**Results for cobalt-doped crystals: substitution energy and distance to the site's neighbours**

The table below lists the substitution energy and distance to the site's neighbours of 13 cobalt-doped crystals, which I calculated with PBE in Quantum ESPRESSO 7.5.

| crystal | crystal structure | defect | substitution energy (eV) | mean distance to neighbours (Å) |
|---|---|---|---|---|
| Na2Pt | Cmcm | Co-doped, +1.5% biaxial strain in the (10-10) plane, cell of 24 atoms | 2.46 | 3.228 |
| LaCrO3 | R-3c | Co-doped, cell of 30 atoms | 2.78 | 1.956 |
| CrCuGe2O6 | R3 | Co-doped, cell of 40 atoms | 2.15 | 2.117 |
| Au | fcc | Co-doped, cell of 27 atoms | 0.92 | 2.880 |
| Ru4Si3Ge | R3 | Co-doped, cell of 32 atoms | 0.44 | 2.690 |
| AlNi | CsCl type | Co-doped, cell of 32 atoms | 0.21 | 2.495 |
| Si5C | P3m1 | Co-doped, cell of 24 atoms | 0.68 | 2.173 |
| LaFeSi | P4/nmm | Co-doped, cell of 24 atoms | -0.40 | 2.338 |
| Al3CuPt | P-3m1 | Co-doped, cell of 30 atoms | 1.42 | 2.732 |
| MnSe | NiAs type | Co-doped, cell of 36 atoms | 1.21 | 2.626 |
| Sc2GaInN4 | I4/mmm | Co-doped, cell of 32 atoms | 1.12 | 2.124 |
| NiSi2 | fluorite | Co-doped, cell of 24 atoms | -0.63 | 2.321 |
| Ru | fcc | Co-doped, cell of 27 atoms | 0.34 | 2.679 |

The lowest substitution energy belonged to Co-doped NiSi2 (-0.63 eV) and the highest substitution energy to Co-doped LaCrO3 (2.78 eV). The substitution energy did not follow the distance to the site's neighbours in any clear way here. For the 4 crystals that contain silicon, the substitution energy averaged 0.02 eV, compared with 1.40 eV for the remaining ones.

Defect energies were computed for neutral defects, with atoms exchanged with the pure elements.